The values below were calculated, not measured. They cover band gap, ionisation energy and electron affinity for 10 films that contain phosphorus and were obtained with r2SCAN in VASP. The crystal structures had been relaxed with PBEsol beforehand.

```
crystal           crystal structure    film  band gap (eV)  ionisation energy (eV)  electron affinity (eV)
In2SbP(11-20)                  P3m1   4.4 Å            1.8                   5.433                     3.6
Ga4InP5(11-20)                  R3m   3.9 Å            2.1                   5.768                     3.7
Al3AsP2(11-20)                 P3m1   3.9 Å            2.5                   6.155                     3.7
In2AsP(11-20)                   R3m  10.6 Å            1.2                   5.234                     4.0
Al4GaSb4P(11-20)                R3m   8.5 Å            1.0                   5.137                     4.2
AgBiPI(11-20)                   R3m   8.1 Å            0.9                   5.064                     4.2
GaSbP6(11-20)                   R3m   7.3 Å            0.7                   5.203                     4.5
Al2In3P5(100)                 I-4m2   6.1 Å            0.6                   5.444                     4.8
InBAsP(11-20)                  P3m1   5.6 Å            0.2                   5.102                     4.9
BP(110)                 zinc blende  19.2 Å            0.6                   5.668                     5.1
```

The largest band gap was found for Al3AsP2(11-20), at 2.5 eV. The smallest band gap was that of InBAsP(11-20), at 0.2 eV. In most pairs of crystals, the one with the larger band gap had the smaller electron affinity. Against this tendency, Al3AsP2(11-20) had a larger band gap than In2SbP(11-20) (2.5 eV and 1.8 eV) but a larger electron affinity (3.7 eV and 3.6 eV).